Table of minimum optical phonon frequency, elastic constant C12 and elastic constant C11: crystals of space group R3

Here are the minimum optical phonon frequency, elastic constant C12 and elastic constant C11 of 9 crystals of space group R3. None of these values is taken from experiment: each comes from my own PET-MAD-S 1.6 calculation in UPET 0.3.1.

| crystal | min. optical phonon at Γ (cm⁻¹) | C12 (GPa) | C11 (GPa) |
|---|---|---|---|
| Li3SI | 58.36 | 13.6 | 43.73 |
| Na7Pt4Sb | 39.80 | 18.3 | 21.86 |
| Li2WGeTe6 | 19.39 | 25.3 | 47.95 |
| Li2HfWS6 | 70.65 | 28.0 | 72.46 |
| Hf3Si3N8 | 75.72 | 84.5 | 239.01 |
| Ru4SiPb3 | 64.63 | 99.2 | 179.02 |
| Pd4SiSn3 | 53.48 | 107.9 | 114.28 |
| Ru4SiGe3 | 108.38 | 109.3 | 263.32 |
| Ru4SiSn3 | 89.46 | 109.9 | 242.06 |

Crystals with a higher elastic constant C11 mostly have a higher elastic constant C12 as well. Not every pair follows this. For Hf3Si3N8 the elastic constant C11 is 239.01 GPa and for Pd4SiSn3 it is 114.28 GPa, so Hf3Si3N8 has the higher elastic constant C11, yet the elastic constant C12 of Hf3Si3N8, 84.5 GPa, is lower than that of Pd4SiSn3, 107.9 GPa. Of the crystals in the table, 5 contain silicon. Their mean elastic constant C12 is 102.2 GPa, against 21.3 GPa for the remaining ones.